# Memo on maximum zone-centre phonon frequency without LO shift and Poisson's ratio of crystals that contain barium

For 12 crystals that contain barium I calculated the maximum zone-centre phonon frequency without LO shift and Poisson's ratio with PET-OMAD-S in UPET 0.3.1. The results are in the table that follows.

| crystal | structure | max. phonon at Γ, no LO shift (cm⁻¹) | Poisson's ratio |
|---|---|---|---|
| Ba2HgH6 | I4/mmm | 1395.32 | 0.24 |
| BaH2 | fluorite | 766.17 | 0.24 |
| Ba2TaGaO6 | P4/mmm | 691.32 | 0.24 |
| BaLi4N2 | I4_1/amd | 676.71 | 0.31 |
| Ba3In2O5F2 | I4/mmm | 668.38 | 0.33 |
| BaLaSi4 | P2/m | 422.21 | 0.35 |
| BaSrIN | R3m | 325.40 | 0.27 |
| BaLiSb | P6_3/mmc | 325.28 | 0.20 |
| BaSrPI | R3m | 210.58 | 0.26 |
| Ba5Br8Cl2 | P4/n | 177.79 | 0.31 |
| Ba3PbO | Pm-3m | 147.58 | 0.24 |
| BaPd | Cmcm | 124.07 | 0.32 |

Knowing the Poisson's ratio of a crystal in this set tells me little about its maximum zone-centre phonon frequency without LO shift. Ba2HgH6 has the highest maximum zone-centre phonon frequency without LO shift in the table, at 1395.32 cm⁻¹, and BaPd the lowest maximum zone-centre phonon frequency without LO shift, at 124.07 cm⁻¹.